Here we present minimum direct gap and density for 11 crystals that contain nitrogen, all calculated with PBEsol in CP2K. The calculations say nothing about whether each of these crystals can be made, and a few are so far only on paper.

| crystal | minimum direct gap (eV) | density (g/cm³) |
|---|---|---|
| KN3 (R-3m) | 4.518 | 1.7 |
| ZnSiN2 (Pna2_1) | 3.508 | 4.9 |
| Si3N4 (Fd-3m) | 3.249 | 4.0 |
| Al2GaN3 (P3m1) | 2.884 | 4.2 |
| Ca2BrN (R-3m) | 2.613 | 3.6 |
| Ta3SbN4O4 (Cm) | 2.175 | 8.0 |
| Sc2AlInN4 (P2/m) | 1.470 | 5.4 |
| Ta3BiN4O4 (Cm) | 1.163 | 8.5 |
| InAlN2 (R3m) | 0.765 | 5.4 |
| ScInN2 (P4/mmm) | 0.759 | 6.5 |
| Y3Sc2GaN6 (Cm) | 0.470 | 5.6 |

At the two ends of the density range sit Ta3BiN4O4, with 8.5 g/cm³, and KN3, with 1.7 g/cm³. As a general tendency, the density is lower in crystals whose minimum direct gap is larger.

The trend does not hold for ZnSiN2 and Ca2BrN. Although ZnSiN2 has the larger minimum direct gap (3.508 eV versus 2.613 eV), its density of 4.9 g/cm³ is higher than the 3.6 g/cm³ of Ca2BrN. We see the same departure for Ta3SbN4O4 compared with InAlN2. The minimum direct gap is larger for Ta3SbN4O4 (2.175 eV against 0.765 eV), yet the density is higher for Ta3SbN4O4 (8.0 g/cm³ against 5.4 g/cm³).